All values in the table are calculated results: the band gap and volume per atom of 9 crystals of three elements, obtained with PBEsol in the unnamed code. Compared with measured band gaps, those from PBEsol are usually on the small side.

| crystal | structure | band gap (eV) | volume per atom (Å³) |
|---|---|---|---|
| Sc3Al5N8 | Cm | 3.14 | 11.7 |
| TiHgO3 | R-3c | 1.46 | 11.3 |
| LaWN3 | R3c | 0.99 | 12.6 |
| Ga15InAs16 | I-43m | 0.33 | 23.0 |
| AlIn7N8 | P3m1 | 0.11 | 14.7 |
| Sr3SnO | Pm-3m | 0.00 | 26.4 |
| MgMn6Sn6 | P6/mmm | 0.00 | 16.9 |
| SnPb3Se4 | Pm-3m | 0.00 | 27.9 |
| GaIn3N4 | Pm | 0.00 | 14.4 |

On average, the band gap is 0.00 eV for the 3 crystals that contain tin and 1.01 eV for the rest. In general, the volume per atom goes down as the band gap goes up, although not in every case. One case that goes against this is Ga15InAs16 compared with GaIn3N4. With a band gap of 0.33 eV against 0.00 eV, Ga15InAs16 has the larger band gap, but its volume per atom of 23.0 Å³ is larger than the 14.4 Å³ of GaIn3N4.